Computed formation energy, minimum direct gap and effective electron mass for crystals of four elements

Calculated values of formation energy, minimum direct gap and effective electron mass for 10 crystals of four elements are given below. All runs used r2SCAN in VASP 6.6.1.

```
crystal      structure  formation energy (eV/atom)  minimum direct gap (eV)  electron mass (mₑ)
Y2ScGaO6            R3                       -3.36                     4.99                 0.5
Sr2HfSnO6       P4/mmm                       -3.11                     3.86                 0.3
Rb4ZnHgCl8          Pm                       -1.76                     3.52                 0.9
Sc3Al2InN6          C2                       -1.48                     2.17                 0.5
NaAgH2S2            Pm                       -0.47                     2.09                 0.3
Li2NbBiO6        Fm-3m                       -1.85                     1.46                 0.3
KHf2InO6        P4/mmm                       -2.80                     0.85                 0.4
SrPtS2O           Cmcm                       -1.18                     0.81                 0.6
AlGaIn2As4          Cm                       -0.46                     0.69                 0.1
Hg2Ge2N3Cl3         R3                        0.01                     0.62                 0.1
```

The minimum direct gap was largest for Y2ScGaO6 (4.99 eV) and smallest for Hg2Ge2N3Cl3 (0.62 eV). The table showed a tendency for the formation energy to be lower in crystals whose minimum direct gap was larger. One case ran the other way: Sc3Al2InN6, with the larger minimum direct gap (2.17 eV against 0.85 eV for KHf2InO6), had a formation energy of -1.48 eV/atom, higher than the -2.80 eV/atom of KHf2InO6.